Table of bulk modulus, Poisson's ratio and minimum optical phonon frequency for crystals that contain iron

Each row holds one of 10 crystals that contain iron. The columns give bulk modulus, Poisson's ratio and minimum optical phonon frequency. The values come from calculations with EAM in LAMMPS.

| crystal | structure | bulk modulus (GPa) | Poisson's ratio | min. optical phonon at Γ (cm⁻¹) |
|---|---|---|---|---|
| FeNi2Cu | R3m | 146 | 0.319 | 83 |
| FePd4 | R-3m | 187 | 0.370 | 54 |
| FeNi7 | Fm-3m | 171 | 0.301 | 127 |
| Fe5Cu3 | I4/mmm | 120 | 0.376 | 78 |
| Fe4Ni | R-3m | 162 | 0.317 | 193 |
| Fe2NiPd | Pmm2 | 144 | 0.367 | 96 |
| Fe2CoPd | Pmmm | 155 | 0.372 | 109 |
| Fe4CoNi5 | P4/mmm | 147 | 0.325 | 64 |
| Zr2FeNi3 | R-3m | 162 | 0.304 | 119 |
| Fe7Ni | Cmmm | 165 | 0.308 | 113 |

The minimum optical phonon frequency ranges from 54 cm⁻¹ for FePd4 to 193 cm⁻¹ for Fe4Ni. The table shows a tendency. As the Poisson's ratio grows, the minimum optical phonon frequency mostly falls. Compare Fe2CoPd with Fe4CoNi5. The Poisson's ratio of Fe2CoPd is higher: 0.372 against 0.325. The minimum optical phonon frequency of Fe2CoPd is higher: 109 cm⁻¹ against 64 cm⁻¹.